**Computed mean nearest-neighbour distance and surface energy for films that contain calcium**

For 14 films that contain calcium, the table lists mean nearest-neighbour distance and surface energy. These are calculated values, obtained with PET-MAD-S 1.6 in UPET.

| crystal | crystal structure | film | mean nearest-neighbour distance (Å) | surface energy (J/m²) |
|---|---|---|---|---|
| Ca4ZnO5(110) | I4/m | 5.3 Å | 2.1329 | 1.3 |
| Ca3Ag3AsP2(10-10) | P-62m | 6.0 Å | 2.6704 | 1.1 |
| Ca2WN2(010) | C2/m | 5.2 Å | 2.0942 | 0.9 |
| Ca2MgZnPd(100) | Imm2 | 6.5 Å | 2.7483 | 0.9 |
| Ca4AsPI2(010) | C2/m | 6.5 Å | 2.8950 | 0.8 |
| CaCdF4(100) | Pmmn | 5.8 Å | 2.2784 | 0.8 |
| CaGa2GeTe(11-20) | P6_3mc | 6.4 Å | 2.6169 | 0.7 |
| Ca2P(10-11) | R-3m | 14.2 Å | 2.7977 | 0.7 |
| CaWO4(001) | I4_1/a | 11.5 Å | 1.8844 | 0.6 |
| CaV2O6(110) | C2/m | 10.4 Å | 1.7528 | 0.5 |
| CaF2(111) | fluorite | 12.6 Å | 2.3412 | 0.5 |
| Ba2CaF6(11-20) | P-3m1 | 8.5 Å | 2.4225 | 0.4 |
| CaPbF4(010) | P2_1/m | 3.8 Å | 2.2681 | 0.3 |
| CaI2(001) | Pnnm | 9.1 Å | 3.0339 | 0.3 |

If you take the 4 crystals that contain fluorine, their mean surface energy comes to 0.5 J/m², against 0.8 J/m² for the remainder. There is no obvious link between the surface energy and the mean nearest-neighbour distance here.